### Results for crystals of space group Pm-3m: entropy at 298 K and mean nearest-neighbour distance

The following values are calculated, not measured: entropy at 298 K and mean nearest-neighbour distance for 11 crystals of space group Pm-3m, obtained with PBEsol in VASP 6.6.1.

```
crystal	entropy at 298 K (J/(K·mol of atoms))	mean nearest-neighbour distance (Å)
Rb4IBr3	56	3.4908
Rb4Br3Cl	53	3.3899
La4Sb3As	42	3.1860
Sr4TeSe3	42	3.1598
La4SbP3	36	3.0542
La4P3Se	35	2.9914
Mg8SiPb3	35	2.8448
Na8SeS3	33	2.8316
Sc3InN4	18	2.2620
Ti3TaC4	14	2.1692
MgNi3C	27	2.0432
```

The entropy at 298 K and the mean nearest-neighbour distance broadly rise together. Crystals with a higher entropy at 298 K mostly also have a larger mean nearest-neighbour distance. One departure from the trend: MgNi3C has a higher entropy at 298 K than Sc3InN4 (27 J/(K·mol of atoms) versus 18 J/(K·mol of atoms)), while its mean nearest-neighbour distance is smaller (2.0432 Å versus 2.2620 Å). At the upper end of the mean nearest-neighbour distance values is Rb4IBr3 with 3.4908 Å. At the lower end is MgNi3C with 2.0432 Å.